### Calculated volume per atom, formation energy and density of crystals that contain germanium

The following table contains calculated volume per atom, formation energy and density for 19 crystals that contain germanium. The calculations used PBEsol as implemented in SIESTA.

| crystal | structure | volume per atom (Å³) | formation energy (eV/atom) | density (g/cm³) |
|---|---|---|---|---|
| SiGe3 | P-4m2 | 22.4 | 0.0118 | 4.5 |
| Si2Ge4Sn3C | Cm | 23.1 | 0.2836 | 5.1 |
| NaGe3 | Cu3Au type | 19.3 | 0.0698 | 5.2 |
| Ge5Te4Se | R3m | 29.8 | 0.0327 | 5.3 |
| CdGeAs2 | Aem2 | 25.7 | −0.0083 | 5.4 |
| Ge3Sn2 | Cm | 28.0 | 0.0307 | 5.4 |
| Ti3NbSi2Ge2 | Pmmm | 15.3 | −0.5022 | 5.9 |
| Hf2Si2GeSnN8 | Pm | 13.7 | −0.9558 | 6.2 |
| TiGe | R-3m | 16.0 | −0.3617 | 6.3 |
| HfGeSn4N8 | Pm | 15.8 | −0.2325 | 6.3 |
| GeSb2Te4 | I-4m2 | 31.0 | 0.0136 | 6.3 |
| Ge3SnTe4 | C2/m | 27.5 | −0.1656 | 6.4 |
| Ge3Sn4Pb3 | Imm2 | 33.6 | 0.1810 | 6.5 |
| Ca3Hf3Ge2C2 | P-4m2 | 19.2 | −0.3407 | 7.1 |
| ZnNi2Ge | Heusler | 11.8 | −0.3082 | 9.0 |
| NbW3Si7Ge | I4mm | 13.8 | −0.4389 | 9.1 |
| TaGe | P6_3/mmc | 21.5 | 0.4327 | 9.8 |
| Pd3PtGe4 | Pm | 16.1 | −0.4729 | 10.4 |
| CoNiPt2Ge4 | Pm | 14.7 | −0.3800 | 11.3 |

Of the crystals listed, TaGe has the highest formation energy (0.4327 eV/atom) and Hf2Si2GeSnN8 the lowest (−0.9558 eV/atom). In general, the formation energy is higher where the volume per atom is larger. GeSb2Te4 departs from this tendency: its volume per atom is larger than that of TaGe (31.0 Å³ against 21.5 Å³), yet its formation energy is lower (0.0136 eV/atom against 0.4327 eV/atom). Among the crystals, the 3 that contain hafnium average −0.5097 eV/atom in formation energy, against −0.0989 eV/atom for the remainder.